## Calculated Debye temperature, elastic constant C44 and volume per atom of crystals of three elements

Using LAMMPS at the rigid-ion Morse level, we obtain the Debye temperature, elastic constant C44 and volume per atom of 16 crystals of three elements, listed in the table.

```
crystal                    elastic Debye temperature (K)  C44 (GPa)  volume per atom (Å³)
ZnGeO3 (R-3)                                       581.3         57                  9.73
Ba2ZrO4 (I4/mmm)                                   390.5         30                 17.04
ZrGeO4 (P-42_1m)                                   737.9        134                 11.05
Sr6GeO8 (Fm-3m)                                    399.0         39                 16.98
GeSnO4 (F-43m)                                     309.0         32                 24.68
Ca4ZnO5 (I4/m)                                     593.7         52                 12.78
Mg2SiO4 (spinel)                                   832.0        107                  9.68
Mg2Zn3O5 (I-4m2)                                   406.6         64                 11.84
SrSnO3 (cubic perovskite)                          534.9         89                 13.46
MnSnO3 (R3c)                                       553.8         99                 11.81
SiGeO4 (I-4m2)                                     743.2        128                  9.58
Mg3ZnO4 (P3m1)                                     450.1         32                 11.95
CaZn5O6 (R3)                                       370.4         41                 12.41
BaTiO3 (cubic perovskite)                          539.7        130                 12.82
Sr2CaO3 (P-3m1)                                    425.9         66                 15.78
BaGeO3 (cubic perovskite)                          530.5        160                 12.01
```

- The table shows a tendency for the elastic constant C44 to increase with the Debye temperature.
- A comparison of Ca4ZnO5 and BaGeO3 runs against this tendency. Ca4ZnO5 has the higher Debye temperature of the two (593.7 K against 530.5 K), while its elastic constant C44 (52 GPa) is lower than that of BaGeO3 (160 GPa).
- Another exception concerns ZnGeO3 and SrSnO3. The Debye temperature of ZnGeO3 reaches 581.3 K, while that of SrSnO3 is 534.9 K, but the elastic constant C44 of ZnGeO3 is lower at 57 GPa compared with 89 GPa for SrSnO3.
- The 5 crystals that contain zinc have a mean elastic constant C44 of 49 GPa, and the others have one of 92 GPa.